## Density of states near the Fermi level and Fermi velocity of crystals of three elements

The density of states near the Fermi level and Fermi velocity of 13 crystals of three elements were computed at the LDA level with GPAW. The table below collects the results. Structural relaxation had been done earlier with PBE, and those structures were used as input. The mean atomic mass required no calculation. It was determined from the formula of each crystal.

| crystal | structure | DOS within 0.2 eV of the Fermi level (states/eV per atom) | mean atomic mass (u) | mean Fermi velocity (×10⁵ m/s) |
|---|---|---|---|---|
| ZnCuO2 | P3m1 | 0.7 | 40.2 | 2.08 |
| Al2PBr | R-3m | 0.4 | 41.2 | 6.40 |
| NbCrN2 | P3m1 | 0.6 | 43.2 | 2.97 |
| NbGe2B | R3m | 0.3 | 62.2 | 6.43 |
| LiAg2Ge | Heusler | 0.3 | 73.8 | 9.74 |
| TaNbC2 | P4/mmm | 0.3 | 74.5 | 8.40 |
| Ga2FeAg | Amm2 | 0.6 | 75.8 | 3.24 |
| HfTiC | R3m | 0.6 | 79.5 | 3.14 |
| TiWC | P3m1 | 0.4 | 81.2 | 2.16 |
| ZnSiSb2 | P3m1 | 0.3 | 84.2 | 3.91 |
| MnCuTe2 | P-3m1 | 0.5 | 93.4 | 4.46 |
| PdTeSe | P3m1 | 0.5 | 104.3 | 5.70 |
| ZnSiBi2 | P3m1 | 0.3 | 127.9 | 4.08 |

The calculated Fermi velocity was highest for LiAg2Ge (9.74 ×10⁵ m/s) and lowest for ZnCuO2 (2.08 ×10⁵ m/s). Density of states near the Fermi level and Fermi velocity tended to move in opposite directions: where the density of states near the Fermi level was higher, the Fermi velocity was mostly lower. Al2PBr was an exception when compared with ZnSiSb2. Its density of states near the Fermi level was higher, 0.4 states/eV per atom against 0.3 states/eV per atom, and yet its Fermi velocity was higher, 6.40 ×10⁵ m/s against 3.91 ×10⁵ m/s.